This table gives calculated Fermi velocity, bulk modulus and shear modulus for 9 crystals of two elements. The calculations used PBE and were run in VASP 6.6.1. As a quantity determined by the formula, the mean atomic mass is not among the calculated results.

| crystal | structure | mean Fermi velocity (×10⁵ m/s) | mean atomic mass (u) | bulk modulus (GPa) | shear modulus (GPa) |
|---|---|---|---|---|---|
| EuTe | rock salt | 1.435 | 140 | 34 | 23.65 |
| Ni3Au | Cu3Au type | 2.174 | 93 | 177 | 67.54 |
| TiPt3 | Cu3Au type | 2.646 | 158 | 236 | 110.30 |
| Zr3Al | Cu3Au type | 3.210 | 75 | 100 | 55.77 |
| Ga2Co | P4/mmm | 4.995 | 66 | 113 | 56.85 |
| AlRh | R-3m | 5.025 | 65 | 170 | 67.14 |
| NiMo3 | Cu3Au type | 5.206 | 87 | 242 | 78.46 |
| PtPb | NiAs type | 7.503 | 201 | 90 | 29.17 |
| Li3Ga | Fm-3m | 8.068 | 23 | 27 | 16.84 |

A higher shear modulus tends to go with a higher bulk modulus, although the relation is not strict. Against this tendency, the bulk modulus of TiPt3 is lower than that of NiMo3, 236 GPa as opposed to 242 GPa, even though TiPt3 has the higher shear modulus of the two (110.30 GPa as opposed to 78.46 GPa).